We ran PET-OMAD-S calculations in UPET for 9 crystals of space group I4/mmm and report their mean nearest-neighbour distance and density in the following table. No calculation was needed for the mean atomic mass, which is given by the formula.

```
crystal   mean nearest-neighbour distance (Å)  density (g/cm³)  mean atomic mass (u)
C                                        1.52             3.36                 12.01
LiNi2P2                                  2.32             4.89                 37.25
Al2Cu                                    2.60             4.60                 39.17
Zr3NbO8                                  2.16             6.43                 41.21
NaZn2Al2                                 2.70             3.63                 41.54
MoGe2                                    2.67             9.02                 80.40
InBi3N4                                  2.41            10.68                 99.72
CaLaBi                                   3.30             6.56                129.32
Pd2W                                     2.70            14.81                132.23
```

In most cases, the crystal with the higher mean atomic mass also has the larger mean nearest-neighbour distance. An example that does not fit is InBi3N4, whose mean atomic mass (99.72 u) is higher than that of NaZn2Al2 (41.54 u), although its mean nearest-neighbour distance (2.41 Å) is smaller than that of NaZn2Al2 (2.70 Å). CaLaBi has the largest mean nearest-neighbour distance in the table, 3.30 Å, and C the smallest, 1.52 Å.